The table lists the minimum direct gap, electron affinity and ionisation energy of 11 films that contain aluminium, calculated with LDA in CP2K 2026.2. All structures were relaxed with PBE before these calculations.

```
crystal             crystal structure    film  minimum direct gap (eV)  electron affinity (eV)  ionisation energy (eV)
Al2Ga3Sb5(11-20)                  R3m   4.4 Å                    1.324                   4.027                    5.13
AlInO3(11-20)                     R3c  10.4 Å                    1.600                   5.375                    6.97
Al5InN6(10-10)                   P31m   4.8 Å                    1.659                   4.169                    5.83
Al3Ga2As5(11-20)                  R3m   6.1 Å                    0.437                   4.975                    5.29
Al3Ga2InSb6(100)                   C2  13.3 Å                    0.733                   4.152                    4.86
AlTlAsP(010)                       Pm  10.4 Å                    0.847                   4.537                    5.34
Al2Ga2InSb5(11-20)                R3m   6.7 Å                    0.383                   4.762                    4.92
Al4GaAsP4(010)                     Cm   5.9 Å                    0.561                   5.251                    5.61
Al2O3(001)                       C2/m  11.0 Å                    2.583                   4.293                    6.88
ScAlO3(11-20)                     R3c  10.2 Å                    3.782                   3.259                    7.02
AlGa2P3(010)                     Imm2   5.8 Å                    0.634                   5.370                    5.72
```

A higher ionisation energy tends to go with a larger minimum direct gap. Compare Al3Ga2As5(11-20) with Al3Ga2InSb6(100): Al3Ga2As5(11-20) has the higher ionisation energy (5.29 eV versus 4.86 eV) but the smaller minimum direct gap (0.437 eV versus 0.733 eV). The minimum direct gap ranges from 0.383 eV for Al2Ga2InSb5(11-20) to 3.782 eV for ScAlO3(11-20).